# Calculated formation energy, mean nearest-neighbour distance and density of crystals that contain nickel

Using MACE 0.3.16 at the MACE-MPA-0 level, we obtain the formation energy, mean nearest-neighbour distance and density for 11 crystals that contain nickel. The table below summarizes them. The formula of each crystal fixes its mean atomic mass, so this column is not a computed result.

| crystal | structure | formation energy (eV/atom) | mean nearest-neighbour distance (Å) | mean atomic mass (u) | density (g/cm³) |
|---|---|---|---|---|---|
| CoNiB | Ima2 | -0.26 | 2.117 | 42.8 | 8.15 |
| CoNiSeS | P3m1 | -0.21 | 2.393 | 57.2 | 6.67 |
| MnFeNi2 | P4mm | 0.00 | 2.485 | 57.0 | 8.36 |
| CoNi2Cu | Cmmm | 0.05 | 2.487 | 60.0 | 8.93 |
| Fe3Co2Ni6Pt | Pm | -0.05 | 2.491 | 69.4 | 9.87 |
| FeCo3Ni6Ru2 | Cm | 0.08 | 2.504 | 65.6 | 9.37 |
| Mn2Ni5Pt | Cmmm | -0.19 | 2.541 | 74.8 | 10.22 |
| Ni2Mo | Immm | -0.08 | 2.575 | 71.1 | 9.51 |
| ScNbNi2 | Pm | -0.30 | 2.616 | 63.8 | 6.88 |
| MnFeNi2PdPt3 | Amm2 | -0.24 | 2.675 | 115.0 | 13.72 |
| ScNi2Sn | Heusler | -0.56 | 2.710 | 70.3 | 7.62 |

The table shows a general tendency for the mean atomic mass to rise as the mean nearest-neighbour distance rises. ScNbNi2 and Fe3Co2Ni6Pt depart from the trend. With a mean nearest-neighbour distance of 2.616 Å, ScNbNi2 exceeds Fe3Co2Ni6Pt (2.491 Å), yet the mean atomic mass of ScNbNi2, 63.8 u, is lower than that of Fe3Co2Ni6Pt, 69.4 u. For the mean nearest-neighbour distance, ScNi2Sn marks the upper end of the table at 2.710 Å, and CoNiB marks the lower end at 2.117 Å.